Here we look at 8 crystals of three elements. For each one, the table gives the formation energy, volume per atom and maximum atomic spin moment, calculated with PBE using VASP.

| crystal | structure | formation energy (eV/atom) | volume per atom (Å³) | max. spin moment of an atom (μB) |
|---|---|---|---|---|
| Fe3AuC2 | P6/mmm | 0.33 | 10.29 | 1.54 |
| Co6WMo | P-6m2 | -0.08 | 11.52 | 0.38 |
| Zr3Ni3C | Fd-3m | -0.52 | 14.68 | 0.00 |
| CrMo2As | I222 | 0.03 | 14.78 | 1.48 |
| MnGeS2 | C2/m | -0.35 | 18.61 | 4.20 |
| La2Zn8Co | P4/mmm | -0.10 | 20.55 | 0.82 |
| LaNi2Sn2 | P4/nmm | -0.57 | 20.59 | 0.00 |
| La3NiGe6 | Cmcm | -0.69 | 22.83 | 0.00 |

- There is a tendency here: a larger volume per atom usually goes along with a lower formation energy.
- The trend is not followed by La2Zn8Co and Zr3Ni3C. The volume per atom of La2Zn8Co is larger (20.55 Å³, against 14.68 Å³ for Zr3Ni3C), while the formation energy of La2Zn8Co, at -0.10 eV/atom, is higher than the -0.52 eV/atom of Zr3Ni3C.
- Of all the crystals in the table, La3NiGe6 has the largest volume per atom, 22.83 Å³, and Fe3AuC2 has the smallest, 10.29 Å³.